Computed band gap and mean nearest-neighbour distance of crystals of space group R3 that contain tin

For 9 crystals of space group R3 that contain tin, the band gap and mean nearest-neighbour distance given here come from r2SCAN calculations run in VASP.

\begin{tabular}{lrr}
\hline
crystal & band gap (eV) & mean nearest-neighbour distance (Å) \\
\hline
Si5SnC6 & 2.74 & 1.904 \\
HfZn2SnO6 & 3.37 & 2.002 \\
InCuSn2O6 & 0.00 & 2.047 \\
Zr3Sn3N8 & 1.48 & 2.055 \\
SnAsPS6 & 0.44 & 2.308 \\
SnSbPS6 & 0.48 & 2.340 \\
SnBiPS6 & 0.93 & 2.358 \\
Ge5Sn3 & 0.00 & 2.569 \\
Al3Pd4Sn & 0.00 & 2.588 \\
\hline
\end{tabular}

As a rule, though not strictly, the band gap falls as the mean nearest-neighbour distance rises in this table. SnBiPS6 and InCuSn2O6 go against this tendency: SnBiPS6 has the larger mean nearest-neighbour distance (2.358 Å against 2.047 Å), yet its band gap is larger (0.93 eV against 0.00 eV). The mean nearest-neighbour distance barely separates InCuSn2O6 (2.047 Å) from Zr3Sn3N8 (2.055 Å). The band gap does: 0.00 eV against 1.48 eV.